The volume per atom, maximum zone-centre phonon frequency without LO shift and longitudinal speed of sound of crystals of space group P-3m1

For a first look at crystals of space group P-3m1, the table shows the volume per atom, maximum zone-centre phonon frequency without LO shift and longitudinal speed of sound of 7 of them, as calculated with PBEsol in the unnamed plane-wave code.

| crystal | volume per atom (Å³) | max. phonon at Γ, no LO shift (cm⁻¹) | longitudinal speed of sound (km/s) |
|---|---|---|---|
| HfV2C3 | 9.858 | 678.6 | 8.0 |
| Ba2CaTi3O9 | 12.130 | 787.7 | 7.8 |
| HfNb2C3 | 11.387 | 633.9 | 7.7 |
| ZrWN2 | 10.854 | 555.8 | 7.0 |
| HfTa2C3 | 11.322 | 662.4 | 6.6 |
| GaInCu2O4 | 12.254 | 722.8 | 5.7 |
| SrPbO2 | 16.867 | 455.4 | 4.0 |

As a general tendency, the volume per atom is smaller where the longitudinal speed of sound is higher. Ba2CaTi3O9 and ZrWN2 go against this. With 7.8 km/s, Ba2CaTi3O9 has the higher longitudinal speed of sound (for ZrWN2 it is 7.0 km/s), but the volume per atom of Ba2CaTi3O9, 12.130 Å³, is larger than that of ZrWN2, 10.854 Å³.

Look at the series HfV2C3 8.0 km/s, HfNb2C3 7.7 km/s, HfTa2C3 6.6 km/s. Only one element is swapped, each time for the next one down its group, and the longitudinal speed of sound goes down every time. On average, the longitudinal speed of sound is 5.8 km/s for the 3 crystals that contain oxygen and 7.3 km/s for the remaining ones.